# The density of states near the Fermi level and work function of films with (0001) faces

Using LDA in GPAW, the density of states near the Fermi level and work function were calculated for 6 films with (0001) faces, and these values make up the table below. All calculations were done on structures that had previously been relaxed with r2SCAN.

```
crystal        crystal structure    film  DOS within 0.2 eV of the Fermi level (states/eV per atom)  work function (eV)
Ag(0001)                P6_3/mmc  11.7 Å                                                        0.3                4.88
HfCu2P2(0001)              P-3m1  12.1 Å                                                        0.2                4.75
Cu2Sn3(0001)            P6_3/mmc  18.8 Å                                                        0.4                4.47
NbSi2(0001)               P6_422   8.8 Å                                                        0.8                4.25
LuAl3(0001)             P6_3/mmc   9.2 Å                                                        0.7                4.17
In(0001)                     hcp  13.2 Å                                                        0.5                4.11
```

The density of states near the Fermi level ranges from 0.2 states/eV per atom for HfCu2P2(0001), which has the lowest density of states near the Fermi level, up to 0.8 states/eV per atom for NbSi2(0001), which has the highest density of states near the Fermi level. Crystals with a larger work function tend to have a lower density of states near the Fermi level, although this is a general tendency and not a strict rule. Not all crystals fit this pattern, as the case of NbSi2(0001) and In(0001) shows: the work function of NbSi2(0001) is larger (4.25 eV against 4.11 eV), while its density of states near the Fermi level is higher (0.8 states/eV per atom against 0.5 states/eV per atom).